**The mean nearest-neighbour distances of crystals of two elements as calculated**

This table holds calculated mean nearest-neighbour distances for 16 crystals of two elements. I ran the calculations in GPAW at the PBE+D3(BJ) level. The mean atomic mass in the table is not a calculated result. It follows from the formula.

```json
[
  {"crystal": "MgI2", "structure": "CdI2 type", "mean atomic mass (u)": 93, "mean nearest-neighbour distance (Å)": 2.9121},
  {"crystal": "NaZn3", "structure": "Cu3Au type", "mean atomic mass (u)": 55, "mean nearest-neighbour distance (Å)": 2.8746},
  {"crystal": "TaTe2", "structure": "P6_3mc", "mean atomic mass (u)": 145, "mean nearest-neighbour distance (Å)": 2.7805},
  {"crystal": "BaO", "structure": "rock salt", "mean atomic mass (u)": 77, "mean nearest-neighbour distance (Å)": 2.7782},
  {"crystal": "CrI2", "structure": "P2_1", "mean atomic mass (u)": 102, "mean nearest-neighbour distance (Å)": 2.7264},
  {"crystal": "PdAs2", "structure": "I4/mmm", "mean atomic mass (u)": 85, "mean nearest-neighbour distance (Å)": 2.7067},
  {"crystal": "ZrSe2", "structure": "P2_1/c", "mean atomic mass (u)": 83, "mean nearest-neighbour distance (Å)": 2.6759},
  {"crystal": "Te7Se5", "structure": "P1", "mean atomic mass (u)": 107, "mean nearest-neighbour distance (Å)": 2.6424},
  {"crystal": "CuI", "structure": "P3m1", "mean atomic mass (u)": 95, "mean nearest-neighbour distance (Å)": 2.6063},
  {"crystal": "MgCl2", "structure": "R-3m", "mean atomic mass (u)": 32, "mean nearest-neighbour distance (Å)": 2.5007},
  {"crystal": "CdO", "structure": "rock salt", "mean atomic mass (u)": 64, "mean nearest-neighbour distance (Å)": 2.3601},
  {"crystal": "NaS2", "structure": "I-42d", "mean atomic mass (u)": 29, "mean nearest-neighbour distance (Å)": 2.3187},
  {"crystal": "GaP", "structure": "R-3m", "mean atomic mass (u)": 50, "mean nearest-neighbour distance (Å)": 2.2992},
  {"crystal": "Zn2N", "structure": "R-3m", "mean atomic mass (u)": 48, "mean nearest-neighbour distance (Å)": 2.1153},
  {"crystal": "GeO2", "structure": "rutile", "mean atomic mass (u)": 35, "mean nearest-neighbour distance (Å)": 1.8975},
  {"crystal": "TiF4", "structure": "I4/mmm", "mean atomic mass (u)": 25, "mean nearest-neighbour distance (Å)": 1.8583}
]
```

The mean nearest-neighbour distance ranges from 1.8583 Å for TiF4 to 2.9121 Å for MgI2. Crystals with a higher mean atomic mass mostly have a larger mean nearest-neighbour distance as well.

One deviation concerns Te7Se5 and NaZn3: with 107 u against 55 u, Te7Se5 has the higher mean atomic mass, yet its mean nearest-neighbour distance, 2.6424 Å, is smaller than the 2.8746 Å of NaZn3. The same break occurs between CuI and BaO, too. In my data CuI has a mean atomic mass of 95 u and BaO one of 77 u, so the mean atomic mass of CuI is higher. Even so, the mean nearest-neighbour distance of CuI comes out at 2.6063 Å, which is smaller than the 2.7782 Å of BaO.